**Table of surface energy and maximum atomic spin moment: films that contain aluminium**

This table holds the surface energy and maximum atomic spin moment of 15 films that contain aluminium. All values were computed in VASP at the PBE level.

```
crystal          crystal structure    film  surface energy (J/m²)  max. spin moment of an atom (μB)
AlFeF5(100)                   Immm   5.4 Å                   0.65                               3.7
MnAlCoCu(110)                 P4mm   8.3 Å                   1.59                               3.7
MnAlGe(100)                 P4/nmm   3.9 Å                   1.35                               3.3
Mn2AlGa(110)                  Pmmm  13.0 Å                   1.50                               3.0
Mn2AlAs(100)                  P2_1   9.4 Å                   1.34                               2.9
AlFeCo2(110)                P4/mmm   6.1 Å                   2.16                               2.8
AlFe2Co3(110)               P4/mmm   4.0 Å                   2.15                               2.8
ZnAl3FeNi3(110)               P4mm  10.3 Å                   1.68                               2.0
AlCo2Ni(100)                I4/mmm   3.6 Å                   2.10                               1.5
Al2CoPtRu2(110)               P4mm   6.2 Å                   1.91                               1.5
AlCoNi(110)           half-Heusler   7.8 Å                   1.41                               1.3
AlCo(100)                     Pmmn   5.4 Å                   1.90                               1.2
TiAlO3(11-20)                  R-3   7.4 Å                   1.36                               1.0
VAl3(100)                   I4/mmm   5.7 Å                   1.90                               0.8
Al4Co(10-11)                  R-3m   9.8 Å                   1.10                               0.7
```

In this table the surface energy and the maximum atomic spin moment show no clear relation.